The table below lists the band gap and electron affinity of 11 films that contain magnesium, all calculated with PW91 in SIESTA 5.4.2.

```
crystal             crystal structure                    film  band gap (eV)  electron affinity (eV)
CaMg2Bi2(0001)                  P-3m1                  22.8 Å          0.485                   2.883
Mg2ZnO3(001)                     Immm                  18.1 Å          1.528                   2.576
MgZnO2(11-20)                    P3m1                   8.2 Å          2.170                   3.568
Mg2Zn2TeSe3(11-20)                  –  8 Å, Te at the surface          2.200                   3.533
MgZnSe2(11-20)                      –  8 Å, Se at the surface          2.324                   3.664
MgZnTe2(100)                   Pmn2_1                   6.7 Å          2.530                   2.994
Mg2TeSe(11-20)                      –  9 Å, Se at the surface          2.711                   3.320
MgTe(11-20)                  wurtzite                   6.8 Å          2.750                   3.000
Mg2TeS(11-20)                       –   9 Å, S at the surface          2.755                   3.222
MgSe(11-20)                  wurtzite                   6.3 Å          2.818                   3.218
MgO(001)                    rock salt                  10.5 Å          3.797                   1.313
```

The values did not reveal any clear link between the electron affinity and the band gap. MgO(001) gave the largest band gap of all the crystals listed (3.797 eV), and CaMg2Bi2(0001) gave the smallest band gap (0.485 eV).